**Summary of minimum direct gaps in crystals that contain arsenic**

Using the unnamed code with r2SCAN, we computed minimum direct gaps for 11 crystals that contain arsenic. The values follow. Prior to these runs, each structure was relaxed with PBEsol. The column of mean atomic mass needs no calculation, since the formula fixes it.

```
crystal      structure  mean atomic mass (u)  minimum direct gap (eV)
Ga3Sb2As        Cmc2_1                 87.94                     0.25
In5As3P2           R3m                 86.08                     0.44
Ga3InSb2AsP         Cm                 84.18                     0.24
Ga3InAs4            Cm                 77.96                     0.48
Ga4InAs5           R3m                 76.83                     0.46
Ga5SbAs2P2        Imm2                 68.22                     0.89
Ba2Ca3As2O2     I4/mmm                 64.08                     1.50
ScAl2Ga3As6       P3m1                 63.14                     1.35
Al3InAs4            Cm                 61.93                     1.75
GaAlAs2         Pmc2_1                 61.64                     1.50
KTlAs2F12          P-1                 38.83                     5.60
```

A larger minimum direct gap mostly goes with a lower mean atomic mass. An exception: Ga3Sb2As has the larger minimum direct gap (0.25 eV against 0.24 eV for Ga3InSb2AsP) but a higher mean atomic mass (87.94 u against 84.18 u). The 7 crystals that contain gallium have a mean minimum direct gap of 0.74 eV, the others one of 2.32 eV. The minimum direct gap spans from 0.24 eV for Ga3InSb2AsP to 5.60 eV for KTlAs2F12.